**Values of surface energy, work function and net spin moment per atom for films that contain cobalt**

For 12 films that contain cobalt, the table gives the surface energy, work function and net spin moment per atom, all calculated in SIESTA at the PBE level.

\begin{tabular}{lrrrrr}
\hline
crystal & crystal structure & film & surface energy (J/m²) & work function (eV) & net moment per atom (μB) \\
\hline
Fe3Co(010) & Cmmm & 4.0 Å & 2.580 & 4.572 & 2.528 \\
Fe2Co(001) & Fmmm & 6.0 Å & 2.802 & 4.465 & 2.463 \\
Fe2CoNi(110) & P4/mmm & 6.1 Å & 2.307 & 4.470 & 2.108 \\
MnCo2Pd(110) & P4mm & 5.8 Å & 2.087 & 4.280 & 1.994 \\
Co2Ir(11-20) & CdI2 type & 5.3 Å & 2.801 & 4.440 & 1.353 \\
Co2Pd(10-10) & CdI2 type & 9.1 Å & 2.135 & 4.394 & 1.320 \\
Co2Cu(001) & P2/m & 18.5 Å & 1.985 & 4.710 & 1.147 \\
MnAlCoCu(110) & P4mm & 8.3 Å & 1.819 & 4.402 & 1.140 \\
Co2CuAg(110) & P4mm & 3.8 Å & 1.784 & 4.505 & 0.953 \\
AlCoNi(11-20) & P3m1 & 3.9 Å & 2.138 & 3.909 & 0.552 \\
CoCu2Ag(110) & P4/mmm & 3.8 Å & 1.585 & 4.337 & 0.441 \\
Al2CoRh(110) & P4/mmm & 6.2 Å & 2.132 & 4.622 & 0.059 \\
\hline
\end{tabular}

The largest work function in the table belongs to Co2Cu(001), at 4.710 eV, and the smallest work function belongs to AlCoNi(11-20), at 3.909 eV. Sorting by work function doesn't bring the net spin moment per atom into any clear order here. The work function hardly tells Fe2Co(001) and Co2Ir(11-20) apart (4.465 eV against 4.440 eV). The net spin moment per atom does, with 2.463 μB against 1.353 μB.